**Maximum atomic spin moment and product of resistivity and mean free path calculated for crystals that contain nickel**

For 13 crystals that contain nickel, the maximum atomic spin moment and product of resistivity and mean free path were obtained from PBEsol calculations in VASP and are collected in the following table.

| crystal | structure | max. spin moment of an atom (μB) | resistivity × mean free path (×10⁻¹⁶ Ω m²) |
|---|---|---|---|
| CoNi2Ru | R-3m | 1.68 | 5.3 |
| CoNi2Cu | P2/m | 1.63 | 5.9 |
| CoNiPt2 | R-3m | 1.88 | 5.9 |
| FeCo2Ni | I4/mmm | 2.51 | 6.1 |
| CoNi2Pd | I-4m2 | 1.80 | 6.1 |
| Ni2PdPt | I-4m2 | 0.74 | 6.3 |
| MnNi2Pt | Pmmm | 3.12 | 6.5 |
| NiCu | P4/mmm | 0.54 | 6.6 |
| FeCoNi | Imm2 | 2.50 | 6.9 |
| Co2NiCu | P-6m2 | 1.62 | 7.0 |
| FeCo2Ni | P2/m | 2.53 | 7.1 |
| AlCoNiRh | I-4m2 | 1.23 | 8.6 |
| AlCoNiRu | F-43m | 0.97 | 11.2 |

The product of resistivity and mean free path ranges from 5.3 ×10⁻¹⁶ Ω m² for CoNi2Ru to 11.2 ×10⁻¹⁶ Ω m² for AlCoNiRu. The product of resistivity and mean free path does not vary in any systematic way with the maximum atomic spin moment for these crystals.